**A look at elastic constant C12, band gap and shear modulus in crystals of space group R-3m**

None of the numbers below were measured. The elastic constant C12, band gap and shear modulus of these 11 crystals of space group R-3m were calculated with PBE+D3(BJ) in CP2K 2026.2.

| crystal | C12 (GPa) | band gap (eV) | shear modulus (GPa) |
|---|---|---|---|
| BaHgO2 | 27.62 | 2.25 | 11 |
| LiAsO2 | 75.58 | 1.08 | 57 |
| RbKSn2O3 | 20.69 | 1.01 | 19 |
| KBiO2 | 47.12 | 0.85 | 40 |
| RbBiO2 | 44.94 | 0.73 | 38 |
| CsBiO2 | 44.06 | 0.64 | 36 |
| LiSbO2 | 71.81 | 0.62 | 28 |
| AgAsS2 | 53.05 | 0.19 | 29 |
| Sb2Se3 | 24.62 | 0.00 | 28 |
| MgTl2As2 | 27.85 | 0.00 | 11 |
| MgAl2As2 | 33.01 | 0.00 | 38 |

Whatever the shear modulus, the band gap seems to go its own way in this table. In KBiO2 0.85 eV, RbBiO2 0.73 eV, CsBiO2 0.64 eV, one element moves down its group while the rest stay the same, and each step lowers the band gap. On average, the band gap is 1.03 eV for the 7 crystals that contain oxygen and 0.05 eV for the others. PBE+D3(BJ) typically underestimates band gaps compared with measurements.